Calculated volume per atom and density of crystals of space group Amm2 that contain nitrogen

For 9 crystals of space group Amm2 that contain nitrogen, the table gives volume per atom and density. The values come from PBE calculations run in VASP 6.6.1. Densities from PBE are usually slightly too low, because the volumes it gives are slightly larger than measured.

| crystal | volume per atom (Å³) | density (g/cm³) |
|---|---|---|
| MgGe5N | 18.5 | 5.15 |
| Zr2BN3 | 10.9 | 5.96 |
| BaTlN | 31.9 | 6.17 |
| BiN | 17.2 | 10.76 |
| NbFe2N3 | 13.4 | 5.10 |
| Ga4AsN3 | 14.5 | 5.67 |
| Ga4P3N | 18.4 | 4.34 |
| ScAl4N | 19.9 | 2.32 |
| RbPd4N3 | 18.3 | 6.27 |

At the top of the range in density stands BiN with 10.76 g/cm³. At the bottom stands ScAl4N with 2.32 g/cm³. The volume per atom and the density of these crystals vary independently, as far as the table shows. The density of a crystal follows from two numbers: the mean atomic mass in u and the volume per atom in Å³. Their ratio, times 1.6605, is the density in g/cm³.